## Computed formation energy, mean nearest-neighbour distance and density across crystals of space group Imm2

This table covers 11 crystals of space group Imm2. It shows formation energy, mean nearest-neighbour distance and density. Each value is a PBE+D3(BJ) result from the unnamed code.

```
crystal    formation energy (eV/atom)  mean nearest-neighbour distance (Å)  density (g/cm³)
AlB3P4                          0.254                                 1.91            2.242
Al2B2P3N                       -0.255                                 1.85            2.452
VMo3S8                         -1.008                                 2.37            4.850
ScB3N4                         -0.451                                 1.52            2.663
AlBP2                          -0.046                                 2.06            2.345
Mo3SnS8                        -0.675                                 2.43            4.940
Zr3SnS8                        -1.166                                 2.55            4.122
InB3N4                         -0.066                                 1.52            3.679
W3MoS8                         -0.976                                 2.40            7.187
Nb3SnS8                        -0.876                                 2.48            4.591
Li3AgAuF5                      -2.014                                 2.03            6.590
```

In most cases, the formation energy is lower when the density is higher. This is a tendency, not a law. One exception is Mo3SnS8 compared with Zr3SnS8. The density of Mo3SnS8 is higher (4.940 g/cm³ against 4.122 g/cm³). Its formation energy, -0.675 eV/atom, is still higher than the -1.166 eV/atom of Zr3SnS8. Of the crystals listed, 5 contain boron. On average their density is 2.676 g/cm³, against 5.380 g/cm³ for the rest.